Calculated effective hole mass and band gap for crystals that contain aluminium

This file covers 9 crystals that contain aluminium. Their effective hole mass and band gap are results of calculations with HISS in the unnamed code, not measured values. Structural relaxation was carried out separately, with HSE06, before the properties were computed. Mean atomic masses are included for reference. They follow from the formula of each crystal.

```
crystal                    hole mass (mₑ)  mean atomic mass (u)  band gap (eV)
LaAlO3 (cubic perovskite)           0.832                    43           5.65
La3LuAl4O12 (Im-3m)                 0.807                    45           5.61
LaLu3Al4O12 (Im-3m)                 0.756                    48           5.53
LaLuAl2O6 (P4/mmm)                  0.782                    46           5.52
ZnAlPS (R3m)                        0.377                    39           3.37
Al3AgAs2Te2 (P-4m2)                 0.652                    74           1.82
Al6Ag2As3PTe4 (Fmm2)                0.638                    71           1.71
Al3AgP2Te2 (P-4m2)                  0.598                    63           1.49
Al2Ga3SbP4 (R3m)                    0.228                    51           0.87
```

Of the crystals listed, LaAlO3 has the largest effective hole mass (0.832 mₑ) and Al2Ga3SbP4 the smallest (0.228 mₑ). In general, a larger band gap is accompanied by a larger effective hole mass, with some exceptions. The tendency does not hold for ZnAlPS and Al6Ag2As3PTe4. Although the band gap of ZnAlPS is larger (3.37 eV compared with 1.71 eV), its effective hole mass, 0.377 mₑ, is smaller than that of Al6Ag2As3PTe4, 0.638 mₑ. For the 4 crystals that contain phosphorus, the effective hole mass averages 0.460 mₑ. The other crystals average 0.766 mₑ. The data set includes crystals that exist only on paper. Whether each of them can be made is not something these calculations reveal.